This memo covers 9 crystals with the zinc-blende structure. Their volume per atom, shortest interatomic distance and band gap were calculated with the unnamed code using PBE, and the results are tabulated below. The mean atomic mass is derived from the formula, not from the calculations.

```
crystal	volume per atom (Å³)	shortest distance (Å)	mean atomic mass (u)	band gap (eV)
BiAs	37.7	2.90	142.0	0.0
HgTe	36.8	2.88	164.1	0.0
HgS	26.9	2.60	116.3	0.0
CdS	26.0	2.57	72.2	1.0
RhSb	25.7	2.56	112.3	0.0
LaN	22.1	2.43	76.5	1.2
TiP	21.4	2.40	39.4	0.0
VS	19.3	2.32	41.5	0.0
BeSe	17.4	2.24	44.0	2.7
```

The shortest interatomic distance ranges from 2.24 Å for BeSe to 2.90 Å for BiAs. If the table is sorted by volume per atom, it is also sorted by shortest interatomic distance, and this holds for every entry.